Listed below are the mean nearest-neighbour distance and surface energy of 13 films that contain sulfur. All values were calculated with PET-MAD-S 1.6 using UPET.

| crystal | crystal structure | film | mean nearest-neighbour distance (Å) | surface energy (J/m²) |
|---|---|---|---|---|
| Cd3TeSeS(010) | Imm2 | 8.9 Å | 2.592 | 0.33 |
| CuSbS2(100) | Pnma | 12.0 Å | 2.340 | 0.46 |
| AgPbAsS3(001) | P2_1/c | 3.6 Å | 2.407 | 0.20 |
| BaS2(100) | Cmmm | 4.3 Å | 2.411 | 0.64 |
| ZnAlInS4(11-20) | R3m | 9.9 Å | 2.324 | 0.47 |
| SnS2(110) | I-42d | 11.7 Å | 2.364 | 0.61 |
| AlGaS3(010) | Cm | 3.6 Å | 2.209 | 0.41 |
| Mg2Cd2HgS5(11-20) | R3m | 8.2 Å | 2.437 | 0.48 |
| Ni3S2(0001) | R32 | 7.0 Å | 2.194 | 1.33 |
| Pb5SeS4(100) | C2/m | 12.3 Å | 2.773 | 0.41 |
| La2S2O(010) | Pnma | 6.1 Å | 2.497 | 0.94 |
| ZnGa2S4(101) | I-42m | 9.3 Å | 2.221 | 0.63 |
| Be2CdHgS4(11-20) | P3m1 | 3.7 Å | 2.180 | 0.15 |

The mean nearest-neighbour distance and the surface energy do not appear to be related in any clear way here. The mean nearest-neighbour distance of AlGaS3(010) (2.209 Å) is close to that of Ni3S2(0001) (2.194 Å), while the surface energy differs markedly: 0.41 J/m² against 1.33 J/m².